The electron affinity and minimum direct gap of 13 films with (110) faces that contain sulfur were calculated with r2SCAN, using VASP, and are given in the table.

<table>
<tr><th>crystal</th><th>crystal structure</th><th>film</th><th>electron affinity (eV)</th><th>minimum direct gap (eV)</th></tr>
<tr><td>Li2S(110)</td><td>antifluorite</td><td>8.1 Å</td><td>1.44</td><td>4.2</td></tr>
<tr><td>NaLuSeS(110)</td><td>I4_1md</td><td>11.9 Å</td><td>2.62</td><td>2.5</td></tr>
<tr><td>ZnS(110)</td><td>zinc blende</td><td>7.6 Å</td><td>3.31</td><td>3.0</td></tr>
<tr><td>BeS(110)</td><td>zinc blende</td><td>10.3 Å</td><td>3.33</td><td>4.0</td></tr>
<tr><td>Ba2MgSO6(110)</td><td>Fm-3m</td><td>11.0 Å</td><td>3.42</td><td>1.7</td></tr>
<tr><td>Pb2SeS(110)</td><td>P4/mmm</td><td>9.0 Å</td><td>3.51</td><td>1.0</td></tr>
<tr><td>CuInS2(110)</td><td>I-42d</td><td>3.9 Å</td><td>3.81</td><td>1.8</td></tr>
<tr><td>Cd3SeS2(110)</td><td>Cmc2_1</td><td>6.3 Å</td><td>3.91</td><td>2.4</td></tr>
<tr><td>CdS(110)</td><td>zinc blende</td><td>10.3 Å</td><td>4.23</td><td>2.0</td></tr>
<tr><td>Cd2SeS(110)</td><td>–</td><td>9 Å, S at the surface</td><td>4.35</td><td>1.8</td></tr>
<tr><td>CdHgS2(110)</td><td>Pmn2_1</td><td>14.6 Å</td><td>4.73</td><td>1.2</td></tr>
<tr><td>SnS2(110)</td><td>I-42d</td><td>11.7 Å</td><td>4.83</td><td>1.9</td></tr>
<tr><td>ZrSeS(110)</td><td>Imma</td><td>10.7 Å</td><td>5.15</td><td>0.9</td></tr>
</table>

ZrSeS(110) has the largest electron affinity at 5.15 eV. Li2S(110) has the smallest electron affinity at 1.44 eV. Electron affinity tends to be smaller where minimum direct gap is larger. SnS2(110) and Pb2SeS(110) go against this: SnS2(110) has the larger minimum direct gap (1.9 eV against 1.0 eV) but the larger electron affinity (4.83 eV against 3.51 eV).